Exercise: density of states near the Fermi level and volume per atom for a set of crystals of three elements

We calculated the density of states near the Fermi level and volume per atom for 11 crystals of three elements with PBEsol in VASP. The results are given in the table.

```
crystal,DOS within 0.2 eV of the Fermi level (states/eV per atom),volume per atom (Å³)
SiGe2Sn (Fmm2),0.061,26.2
Si3Ge4C (R3m),0.066,19.0
Si5GePb2 (Cm),0.102,24.4
Ta2MoSi6 (C222),0.310,14.0
ZnFeTe2 (P-3m1),0.346,19.3
Al3NiCu (I4mm),0.403,13.2
Ga4Ni3Pt (Cmmm),0.443,12.6
AlSn3N (Pm-3m),0.488,20.8
Sc3AlCu2 (P4/mmm),0.662,17.4
La2AuPt (Amm2),0.816,25.4
Hf2VRh (P4/mmm),1.050,16.8
```

We found no clear connection between volume per atom and density of states near the Fermi level among these crystals. In this set, the density of states near the Fermi level ranged from 0.061 states/eV per atom for SiGe2Sn to 1.050 states/eV per atom for Hf2VRh.